# Calculated shear modulus, maximum zone-centre phonon frequency without LO shift, elastic constant C11 and elastic constant C12 of crystals of space group R3m

Listed here are 15 crystals of space group R3m together with their shear modulus, maximum zone-centre phonon frequency without LO shift, elastic constant C11 and elastic constant C12, each calculated with PET-OMAD-S in UPET.

| crystal | shear modulus (GPa) | max. phonon at Γ, no LO shift (cm⁻¹) | C11 (GPa) | C12 (GPa) |
|---|---|---|---|---|
| TiMoCN | 162 | 696 | 481.7 | 171.4 |
| TaNb2WB4 | 152 | 680 | 432.7 | 125.4 |
| Hf3CN | 103 | 586 | 346.9 | 82.7 |
| Si3Pb2C5 | 87 | 851 | 289.2 | 90.7 |
| MoSiC2 | 85 | 779 | 333.1 | 132.3 |
| AlAgAu | 24 | 299 | 123.9 | 88.2 |
| Zn3BeCd3Se7 | 22 | 522 | 86.5 | 39.9 |
| Li4AlAu2Pb | 21 | 377 | 106.8 | 39.3 |
| Li4Au2SnPb | 19 | 337 | 101.5 | 41.6 |
| GePb2C | 18 | 441 | 70.9 | 37.2 |
| Li2Cd4AuPt | 18 | 341 | 125.7 | 54.6 |
| SiSn9 | 18 | 308 | 68.7 | 28.5 |
| TiCdP2 | 15 | 401 | 95.7 | 71.6 |
| MgHg4S5 | 15 | 350 | 83.5 | 48.6 |
| ZnCd3HgTe5 | 15 | 182 | 63.7 | 30.9 |

The highest maximum zone-centre phonon frequency without LO shift in the table belongs to Si3Pb2C5, at 851 cm⁻¹. The lowest belongs to ZnCd3HgTe5, at 182 cm⁻¹. A higher maximum zone-centre phonon frequency without LO shift generally goes together with a higher shear modulus in this table.

TiCdP2 and AlAgAu run against this tendency. TiCdP2 has the higher maximum zone-centre phonon frequency without LO shift of the two (401 cm⁻¹ against 299 cm⁻¹), yet its shear modulus is lower (15 GPa against 24 GPa). The same departure is seen for MgHg4S5 relative to SiSn9. Although MgHg4S5 has the higher maximum zone-centre phonon frequency without LO shift (350 cm⁻¹ against 308 cm⁻¹ for SiSn9), its shear modulus, 15 GPa, is lower than that of SiSn9, which is 18 GPa. Taking the 5 crystals that contain carbon as a group gives a mean maximum zone-centre phonon frequency without LO shift of 671 cm⁻¹, compared with 380 cm⁻¹ for the rest of the table.